This table collects the maximum atomic spin moment and gap between filled and empty levels of 6 point defects in crystals that contain selenium. The values come from RPBE calculations carried out in GPAW. The crystal structures were relaxed beforehand with PBEsol.

```json
[
  {"crystal": "As2Se3", "crystal structure": "–", "defect": "As-on-Se antisite (site 1 of 2), sheet, cell of 30 atoms", "max. spin moment of an atom (μB)": 0.221, "gap between filled and empty levels (eV)": 0.35},
  {"crystal": "SiSnSe2S2", "crystal structure": "C2", "defect": "25% Cl", "max. spin moment of an atom (μB)": 0.189, "gap between filled and empty levels (eV)": 0.15},
  {"crystal": "Zn3SeS2", "crystal structure": "R3", "defect": "Bi-doped, cell of 24 atoms", "max. spin moment of an atom (μB)": 0.232, "gap between filled and empty levels (eV)": 0.04},
  {"crystal": "Bi2Sb2Te5Se", "crystal structure": "–", "defect": "Te vacancy (site 3 of 5), sheet, cell of 19 atoms", "max. spin moment of an atom (μB)": 0.007, "gap between filled and empty levels (eV)": 0.00},
  {"crystal": "Cd2TeSe", "crystal structure": "R3m", "defect": "Bi-doped, cell of 28 atoms", "max. spin moment of an atom (μB)": 0.181, "gap between filled and empty levels (eV)": 0.00},
  {"crystal": "GeSn4Te4Se", "crystal structure": "Cm", "defect": "Ge-on-Te antisite (site 3 of 4), cell of 30 atoms", "max. spin moment of an atom (μB)": 0.000, "gap between filled and empty levels (eV)": 0.00}
]
```

Crystals with a larger maximum atomic spin moment tend to have a larger gap between filled and empty levels as well. Bi-doped Zn3SeS2 and the As-on-Se antisite in As2Se3 depart from this. Bi-doped Zn3SeS2 has the larger maximum atomic spin moment (0.232 μB against 0.221 μB), yet its gap between filled and empty levels is smaller (0.04 eV against 0.35 eV). No crystal in the table exceeds the maximum atomic spin moment of Bi-doped Zn3SeS2, which is 0.232 μB. None falls below that of the Ge-on-Te antisite in GeSn4Te4Se, which is 0.000 μB.